This page gives calculated formation energy and volume per atom for 11 crystals of space group P-3m1. The calculations were done in VASP at the rev-vdW-DF2 level. Keep in mind that the mean atomic mass is worked out from the formula alone.

```
crystal      mean atomic mass (u)  formation energy (eV/atom)  volume per atom (Å³)
Ni3PtO8                      41.6                     -0.7783                10.381
ZrW2O8                       53.4                     -2.5939                16.327
NbVSe2S2                     61.0                     -0.9525                19.256
Zr2TiSe4S2                   67.8                     -1.3575                22.862
TiSn2Se4S2                   73.9                     -0.6495                23.905
SbS                          76.9                     -0.2810                25.363
GeTeSe                       93.1                     -0.0241                24.888
ReWSe4                      114.3                     -0.3135                20.344
TiTaTe4                     123.2                     -0.5117                26.602
Re2Te3S                     131.2                      0.1008                22.655
In2GeBi2Te7                 134.5                     -0.2062                31.951
```

The formation energy ranges from -2.5939 eV/atom for ZrW2O8 up to 0.1008 eV/atom for Re2Te3S. On the whole, the formation energy and the mean atomic mass go up together: a higher formation energy tends to come with a higher mean atomic mass.

Ni3PtO8 and Zr2TiSe4S2 go the other way. Although the formation energy of Ni3PtO8 (-0.7783 eV/atom) is higher than that of Zr2TiSe4S2 (-1.3575 eV/atom), the mean atomic mass of Ni3PtO8 (41.6 u) is lower than that of Zr2TiSe4S2 (67.8 u). The same happens with SbS and TiTaTe4. Of the two, SbS has the higher formation energy (-0.2810 eV/atom vs. -0.5117 eV/atom), while its mean atomic mass (76.9 u) is lower than that of TiTaTe4 (123.2 u).